# Computed values of maximum shift of a host atom and defect formation energy for point defects in crystals that contain selenium

My calculations with PET-OMat-S+D3(BJ) in UPET 0.3.1 gave the maximum shift of a host atom and defect formation energy of the 14 point defects in crystals that contain selenium shown in the table.

```
crystal	crystal structure	defect	max. shift of a host atom (Å)	defect formation energy (eV)
WMoSe4	P-6m2	Mo-on-W antisite, +3% biaxial strain in the (0001) plane, cell of 24 atoms	0.006	-0.383
Bi4Se3	R-3m	Bi vacancy (next to 6 Se), cell of 27 atoms	0.264	0.376
Sb2TeSe2	R3m	Sb-on-Te antisite, +2% biaxial strain in the (0001) plane, cell of 35 atoms	0.110	0.488
Ga2TeSe	P6_3mc	Ga interstitial, cell of 33 atoms	0.257	0.830
Sn2SeS3	P3m1	Se-on-Sn antisite (next to 3 S and 3 Se), −1% biaxial strain in the (0001) plane, cell of 24 atoms	0.042	1.713
Bi3Te2Se	P3m1	Te vacancy (site 4 of 4), cell of 35 atoms	0.296	1.883
Zn3Cd3Te5Se	P3m1	Te vacancy (site 4 of 5), cell of 35 atoms	0.951	2.009
Mo2Se3S	P3m1	S interstitial, cell of 25 atoms	1.395	2.445
ZnCd4TeSe4	R3m	Se vacancy (site 3 of 4), cell of 29 atoms	0.691	2.595
W3MoSe7S	P3m1	W vacancy (site 2 of 3), cell of 35 atoms	0.077	4.282
WMo3Se2S6	P3m1	Mo vacancy (site 3 of 3), cell of 35 atoms	0.150	5.369
Mo2SeS3	P3m1	Mo vacancy (next to 3 S and 3 Se), cell of 23 atoms	0.140	5.542
WSe2	P6_3/mmc	W interstitial, −3% biaxial strain in the (0001) plane, cell of 25 atoms	0.993	5.930
W3MoSe4S4	Pmm2	W vacancy (site 1 of 3), cell of 23 atoms	0.071	6.083
```

Of all the crystals in the table, the S interstitial in Mo2Se3S has the largest maximum shift of a host atom (1.395 Å) and the Mo-on-W antisite in WMoSe4 the smallest (0.006 Å). For these crystals, knowing the maximum shift of a host atom does not tell me much about the defect formation energy. All defects I considered are neutral. Their energies refer to atoms exchanged with the pure elements.